The table below lists the density, formation energy and volume per atom of 14 crystals of space group I-42m, calculated with r2SCAN in the unnamed plane-wave code. The chemical formula fixes the mean atomic mass, so this quantity requires no calculation.

```
crystal,density (g/cm³),mean atomic mass (u),formation energy (eV/atom),volume per atom (Å³)
Zr3GeO8,5.97,39.52,-3.274,10.998
ZnAu2GeS4,6.48,82.52,-0.294,21.150
LaLuIn2O6,7.92,63.95,-2.586,13.412
Ta3NbGa4O16,6.68,48.78,-2.585,12.124
KHf2BiO6,8.62,70.11,-2.832,13.498
Zr2TiSnO8,5.99,39.75,-3.076,11.019
Nb3P,7.80,77.42,-0.683,16.485
Rb3NbO8,3.95,39.78,-1.530,16.727
Cu2HgSiTe4,6.42,108.27,-0.150,28.009
Re3P,17.60,147.40,-0.055,13.906
Ag2HgSiTe4,6.27,119.35,-0.136,31.605
Au2HgSiTe4,7.60,141.63,-0.070,30.962
Li4CuAg3S4,4.41,45.26,-0.792,17.058
FeCu2GeSe4,5.48,71.43,-0.326,21.635
```

Of the crystals listed, Ag2HgSiTe4 has the largest volume per atom, at 31.605 Å³, and Zr3GeO8 has the smallest, at 10.998 Å³. Across the table, the volume per atom is usually larger where the formation energy is higher. Against this tendency, the volume per atom of Re3P is smaller than that of FeCu2GeSe4, 13.906 Å³ as opposed to 21.635 Å³, even though Re3P has the higher formation energy of the two (-0.055 eV/atom as opposed to -0.326 eV/atom). The volume per atom shows no steady trend in the series Cu2HgSiTe4 28.009 Å³, Ag2HgSiTe4 31.605 Å³, Au2HgSiTe4 30.962 Å³, in which only one element changes, moving down its group. For the 3 crystals that contain silicon, the mean volume per atom comes to 30.192 Å³, whereas the other crystals average 15.274 Å³.